Calculated heat capacity at 300 K, minimum optical phonon frequency and bulk modulus for crystals of two elements

We calculated the heat capacity at 300 K, minimum optical phonon frequency and bulk modulus of 10 crystals of two elements with PET-OMAD-S. The runs were done in UPET. The table below collects the results.

\begin{tabular}{lrrrr}
\hline
crystal & structure & isobaric heat capacity at 300 K (J/(K·mol of atoms)) & min. optical phonon at Γ (cm⁻¹) & bulk modulus (GPa) \\
\hline
SiSe2 & Cc & 23 & 35 & 19 \\
InCl & Cmcm & 26 & 26 & 22 \\
BaSn & Cmcm & 25 & 50 & 26 \\
SiPb2 & fluorite & 25 & 76 & 43 \\
BaSi2 & P4\_332 & 23 & 58 & 51 \\
BaF2 & fluorite & 24 & 175 & 63 \\
HfS2 & P2\_1/c & 23 & 71 & 68 \\
Li3N & P6\_3/mmc & 18 & 238 & 70 \\
BaPt2 & cubic Laves & 25 & 83 & 114 \\
HfRh3 & Cu3Au type & 24 & 135 & 222 \\
\hline
\end{tabular}

Crystals with a higher bulk modulus tend to have a higher minimum optical phonon frequency. The trend is not strict. BaPt2 and BaF2 form an exception. BaPt2 leads in bulk modulus, with 114 GPa against 63 GPa. Its minimum optical phonon frequency is lower nonetheless, with 83 cm⁻¹ against 175 cm⁻¹. The minimum optical phonon frequency spans from 26 cm⁻¹ for InCl to 238 cm⁻¹ for Li3N.